The table below lists the density of states near the Fermi level and Fermi velocity of 20 crystals that contain magnesium, as calculated with WC in FLEUR. Prior to these calculations, the crystal structures had been relaxed with PBEsol. The mean atomic mass is given by the composition and is therefore independent of the calculations reported here.

```
crystal                DOS within 0.2 eV of the Fermi level (states/eV per atom)  mean Fermi velocity (×10⁵ m/s)  mean atomic mass (u)
LaMg (CsCl type)                                                            0.99                           3.738                  81.6
MgScAg2 (Heusler)                                                           0.67                           5.217                  71.3
Mg2Sb (antifluorite)                                                        0.67                           7.687                  56.8
MgInNi2 (Heusler)                                                           0.59                           5.841                  64.1
MgW (Cmmm)                                                                  0.53                           4.979                 104.1
MgZrInRu (P4mm)                                                             0.52                           4.154                  82.9
MgNi2Sn (Heusler)                                                           0.49                           6.593                  65.1
MgCuSe2 (P-6m2)                                                             0.44                           3.828                  61.4
MgPtSb (half-Heusler)                                                       0.41                           8.009                 113.7
LiMg (P4/mmm)                                                               0.41                           9.131                  15.6
Mg3Sn (Cu3Au type)                                                          0.40                           9.508                  47.9
MgAl (R-3m)                                                                 0.40                          11.990                  25.6
MgIn (P4/mmm)                                                               0.39                          12.912                  69.6
LiMg2Pt (Heusler)                                                           0.37                           8.123                  62.7
Mg2AgPt (P4/mmm)                                                            0.33                           7.946                  87.9
Li2MgIn (Heusler)                                                           0.30                           9.986                  38.3
MgAg (CsCl type)                                                            0.29                          12.861                  66.1
Mg2Ag (I4/mmm)                                                              0.26                          11.739                  52.2
Li2MgPb (Heusler)                                                           0.25                           8.489                  61.3
MgB2 (P6/mmm)                                                               0.23                           8.449                  15.3
```

The highest density of states near the Fermi level in the table belongs to LaMg (0.99 states/eV per atom), the lowest to MgB2 (0.23 states/eV per atom). Crystals with a higher Fermi velocity tend to have a lower density of states near the Fermi level, although the relation is not strict.

The comparison of MgIn with MgB2 runs against this tendency. Although the Fermi velocity of MgIn is higher, at 12.912 ×10⁵ m/s compared with 8.449 ×10⁵ m/s, its density of states near the Fermi level of 0.39 states/eV per atom is higher than the 0.23 states/eV per atom of MgB2. Likewise, Mg2Sb has a higher Fermi velocity than MgCuSe2 (7.687 ×10⁵ m/s and 3.828 ×10⁵ m/s, respectively), while the density of states near the Fermi level of Mg2Sb, 0.67 states/eV per atom, is higher than the value of 0.44 states/eV per atom found for MgCuSe2.